We calculate the density of states near the Fermi level and work function of 7 films with (100) faces with BLYP, running VASP 6.6.1, and collect the results in this table. All structures use geometries that r2SCAN relaxed beforehand.

| crystal | crystal structure | film | DOS within 0.2 eV of the Fermi level (states/eV per atom) | work function (eV) |
|---|---|---|---|---|
| Al6CuRu2(100) | C2/m | 16.7 Å | 0.32 | 3.58 |
| W2MoSi6(100) | Fmmm | 9.1 Å | 0.51 | 3.92 |
| SrAuSi3(100) | I4mm | 6.6 Å | 0.48 | 3.58 |
| VWN2(100) | Imm2 | 7.0 Å | 0.54 | 4.28 |
| LaInO(100) | P4/nmm | 10.1 Å | 0.27 | 2.01 |
| KHg2(100) | Imma | 10.2 Å | 0.48 | 2.75 |
| WMoC(100) | Pca2_1 | 6.0 Å | 0.71 | 4.04 |

The density of states near the Fermi level and the work function tend to rise together: a higher density of states near the Fermi level usually comes with a larger work function. Compare KHg2(100) with Al6CuRu2(100): KHg2(100) has a higher density of states near the Fermi level (0.48 states/eV per atom against 0.32 states/eV per atom), and still its work function is smaller (2.75 eV against 3.58 eV). The mean density of states near the Fermi level is 0.59 states/eV per atom among the 3 crystals that contain tungsten and 0.39 states/eV per atom among the others.